We calculate the minimum direct gap and volume per atom of 20 crystals of three elements with PBEsol, using Quantum ESPRESSO, and collect the values in the table below.

| crystal | minimum direct gap (eV) | volume per atom (Å³) |
|---|---|---|
| Pb5SeS4 (I4/mmm) | 0.16 | 26.20 |
| ZnCd3Se4 (Cm) | 0.57 | 26.69 |
| RbMnSb (P4/nmm) | 0.70 | 29.56 |
| B2BiAs (P-4m2) | 0.73 | 16.68 |
| ZrGe3O8 (Pmmm) | 1.13 | 10.36 |
| AlInP2 (F-43m) | 1.18 | 22.76 |
| Al4As3P (Pmm2) | 1.29 | 22.25 |
| Ga5InN6 (P31m) | 1.36 | 11.97 |
| Ca2Nb2O7 (Fd-3m) | 1.71 | 12.80 |
| Na2TiO3 (Immm) | 1.84 | 10.61 |
| Ba4PtO6 (R-3c) | 1.90 | 17.17 |
| K2TiCl6 (Fm-3m) | 2.07 | 25.40 |
| SiPbO4 (I-4) | 2.30 | 18.02 |
| In2PbO4 (Ama2) | 2.46 | 18.08 |
| Ba3Y2O6 (I4/mmm) | 2.62 | 18.27 |
| MgZnO2 (Amm2) | 3.00 | 9.55 |
| K3TaO8 (I-42m) | 3.38 | 14.90 |
| CsBrO3 (R3m) | 3.87 | 19.66 |
| Cs3YBr6 (Fm-3m) | 4.08 | 44.90 |
| Na3YCl6 (R-3) | 5.38 | 26.41 |

In this table, the volume per atom does not follow the minimum direct gap in any clear way. The minimum direct gap ranges from 0.16 eV for Pb5SeS4 to 5.38 eV for Na3YCl6. Splitting the table, we find a mean minimum direct gap of 4.03 eV for the 3 crystals that contain yttrium and of 1.74 eV for the rest.